**Results on volume per atom and density for crystals of space group P4/mmm**

For 11 crystals of space group P4/mmm, the volume per atom and density have been calculated with PBEsol, using VASP 6.6.1. The results are collected in the table below.

```
crystal,volume per atom (Å³),density (g/cm³)
NiPt2Re,13.8,19.1
InAuPd2,16.2,13.4
Mn2Cd3Ni,15.8,8.9
AlGaBi2,24.5,8.7
CdCuO2,11.4,7.6
Ba4ZrHf2TiO12,13.9,7.4
Y2InCu,23.3,6.4
Ca2TaSnO6,13.2,6.0
TiB,10.3,4.7
LaSc2AlO6,12.9,4.5
CaSnSO2,16.4,4.5
```

Among all entries, the volume per atom is largest for AlGaBi2, with 24.5 Å³, and smallest for TiB, with 10.3 Å³. A comparison of density and volume per atom across the table reveals no clear trend. Density equals the mean atomic mass over the volume per atom. When these are expressed in u and Å³, multiplication by 1.6605 converts the result to g/cm³.